**Results for films that contain hydrogen: band gap and surface energy**

Listed are 10 films that contain hydrogen with their band gap and surface energy, each calculated with PBE in the unnamed code.

| crystal | crystal structure | film | band gap (eV) | surface energy (J/m²) |
|---|---|---|---|---|
| Zr2VCoH6(010) | Amm2 | 7.2 Å | 0.0 | 1.542 |
| ZrTiFe2H2(010) | Amm2 | 6.0 Å | 0.0 | 1.512 |
| TiH2(111) | fluorite | 7.7 Å | 0.0 | 1.292 |
| InHO2(100) | Pmn2_1 | 11.7 Å | 1.5 | 1.115 |
| LaNiSnH2(11-20) | P6_3/mmc | 4.4 Å | 0.0 | 0.993 |
| LaHS(100) | P4/nmm | 16.3 Å | 0.5 | 0.908 |
| CaH2(100) | Pnma | 5.9 Å | 3.2 | 0.545 |
| AgHF2(10-10) | R-3m | 6.7 Å | 1.0 | 0.213 |
| RbBH4(001) | F-43m | 17.4 Å | 5.6 | 0.089 |
| NaHClF(11-20) | R3m | 4.1 Å | 5.3 | 0.084 |

As a tendency, crystals whose surface energy is higher have a smaller band gap. An exception is InHO2(100): its surface energy is higher than that of LaHS(100) (1.115 J/m² against 0.908 J/m²), yet its band gap is larger (1.5 eV against 0.5 eV).